## Mean nearest-neighbour distance, work function and surface energy for films with (010) faces

This memo covers 13 films with (010) faces. Their mean nearest-neighbour distance, work function and surface energy were calculated with Quantum ESPRESSO 7.5 using PBE, and the results are tabulated below.

\begin{tabular}{lrrrrr}
\hline
crystal & crystal structure & film & mean nearest-neighbour distance (Å) & work function (eV) & surface energy (J/m²) \\
\hline
Al2Ni3Sb2(010) & Cm & 9.8 Å & 2.48 & 4.605 & 1.1 \\
CoNiCu(010) & Imm2 & 3.6 Å & 2.42 & 4.796 & 2.0 \\
Ti3MoN2(010) & Imm2 & 8.4 Å & 2.02 & 3.565 & 1.9 \\
TaWMo(010) & Fmm2 & 11.5 Å & 2.73 & 4.653 & 2.8 \\
YCoC2(010) & Amm2 & 4.5 Å & 1.76 & 3.993 & 2.2 \\
VWO4(010) & Cmmm & 10.3 Å & 1.94 & 4.952 & 0.8 \\
Ta2NbC3(010) & Immm & 4.5 Å & 2.15 & 3.317 & 1.7 \\
ZrTi2N3(010) & Immm & 8.8 Å & 2.10 & 2.612 & 1.3 \\
Sn5Sb(010) & Cm & 12.1 Å & 3.04 & 4.130 & 0.3 \\
Te(010) & Pm-3m & 6.8 Å & 3.08 & 4.543 & 0.2 \\
ZrTiN2(010) & Pmmn & 6.7 Å & 2.14 & 2.540 & 1.2 \\
Pd2Pt4Ge3(010) & Amm2 & 5.8 Å & 2.51 & 4.719 & 1.3 \\
TiW(010) & Cmmm & 13.7 Å & 2.71 & 4.563 & 2.4 \\
\hline
\end{tabular}

No clear trend links work function with mean nearest-neighbour distance across these crystals. Al2Ni3Sb2(010) and Te(010) are almost level on work function, at 4.605 eV and 4.543 eV, yet the mean nearest-neighbour distance is 2.48 Å for the one and 3.08 Å for the other. Of the crystals listed, Te(010) has the largest mean nearest-neighbour distance (3.08 Å) and YCoC2(010) the smallest (1.76 Å).